# Formation energy and band gap for a set of crystals of four elements

For 8 crystals of four elements, we calculated the formation energy and band gap with WC, using SIESTA 5.4.2. The results are collected in the table below.

```
crystal            formation energy (eV/atom)  band gap (eV)
BaSr2Ti3O9 (Cmmm)                     −3.4837           1.77
CsHfTlF6 (P3m1)                       −3.4125           5.85
HfTi2SnO8 (Imm2)                      −2.8984           1.64
BaTi2SnO6 (Amm2)                      −2.8862           1.18
TiAlWC (P6_3mc)                       −0.5374           0.00
ZnAl3FeNi3 (P4mm)                     −0.4814           0.00
K2ZnCdAs2 (P-6m2)                     −0.3981           0.00
Cd2GePbAs4 (I-4)                       0.0207           0.00
```

In most cases, the crystal with the higher formation energy has the smaller band gap. Against the tendency, the band gap of CsHfTlF6 is larger than that of BaSr2Ti3O9 (5.85 eV against 1.77 eV), even though CsHfTlF6 has the higher formation energy (−3.4125 eV/atom against −3.4837 eV/atom).

Not every crystal here is known to be makeable. Calculations of this kind cannot show that, and some of these crystals exist only on paper.